**Summary of elastic constant C11, basal-plane product of resistivity and mean free path and density for crystals of three elements**

The table below lists the elastic constant C11, basal-plane product of resistivity and mean free path and density of 10 crystals of three elements, calculated at the PBEsol level with the unnamed plane-wave code.

| crystal | structure | C11 (GPa) | basal-plane product of resistivity and mean free path (×10⁻¹⁶ Ω m²) | density (g/cm³) |
|---|---|---|---|---|
| NbIrRu2 | P4/mmm | 462 | 5.738 | 14.1 |
| Cu2AgSn | P-6m2 | 101 | 7.830 | 8.5 |
| Ag2BC2 | I4/mmm | 187 | 8.335 | 6.8 |
| TiAgRu2 | I-4m2 | 284 | 9.789 | 10.3 |
| ZrNbSi | P3m1 | 177 | 10.559 | 6.2 |
| AlIr2W | P4/mmm | 594 | 13.399 | 17.6 |
| ZrTaN2 | P-6m2 | 563 | 18.647 | 11.3 |
| InNi2Cu | P4/mmm | 232 | 19.801 | 9.6 |
| Lu3Sb2S | P-3m1 | 129 | 21.259 | 9.2 |
| TiMoN2 | R3m | 213 | 25.028 | 6.1 |

On the whole, crystals with a higher elastic constant C11 also have a higher density. TiMoN2 and Cu2AgSn are an exception: the elastic constant C11 of TiMoN2 is higher (213 GPa against 101 GPa), but its density of 6.1 g/cm³ is lower than that of Cu2AgSn (8.5 g/cm³). The comparison of Ag2BC2 with Lu3Sb2S also runs counter to the pattern. The elastic constant C11 is higher for Ag2BC2 (187 GPa against 129 GPa), whereas the density of Ag2BC2 is lower (6.8 g/cm³ against 9.2 g/cm³). Of the crystals listed, AlIr2W has the highest elastic constant C11 (594 GPa) and Cu2AgSn the lowest (101 GPa).